Formation energy and volume per atom of crystals of space group P3m1

For 12 crystals of space group P3m1, formation energy and volume per atom were computed. The method was LDA, and the program was VASP 6.6.1. The table shows the results. Unlike the other values, the mean atomic mass is fixed by the formula.

| crystal | formation energy (eV/atom) | volume per atom (Å³) | mean atomic mass (u) |
|---|---|---|---|
| Rb2KNb3O9 | −2.91 | 12.8 | 42.2 |
| WMoSeS3 | −0.94 | 17.7 | 75.8 |
| VWN2 | −0.83 | 10.9 | 65.7 |
| VW3CN3 | −0.68 | 9.6 | 82.1 |
| Ni2PtIrSi2 | −0.53 | 12.7 | 93.5 |
| Al4SbAs2P | −0.37 | 23.3 | 51.3 |
| GeBiSb3S7 | −0.36 | 22.6 | 72.6 |
| AlGaInAs3 | −0.31 | 24.0 | 72.7 |
| GePbCO | −0.14 | 15.4 | 77.0 |
| TaNbGe | 0.01 | 17.4 | 115.5 |
| WSi3C4 | 0.04 | 10.8 | 39.5 |
| Si3GeSnC3 | 0.32 | 13.7 | 39.0 |

- AlGaInAs3 has the largest volume per atom in the table, 24.0 Å³. The smallest volume per atom belongs to VW3CN3, with 9.6 Å³.
- No clear link between the volume per atom and the formation energy appears here.
- The volume per atom is almost equal for Rb2KNb3O9 (12.8 Å³) and Ni2PtIrSi2 (12.7 Å³). The formation energy is not: −2.91 eV/atom for Rb2KNb3O9, −0.53 eV/atom for Ni2PtIrSi2.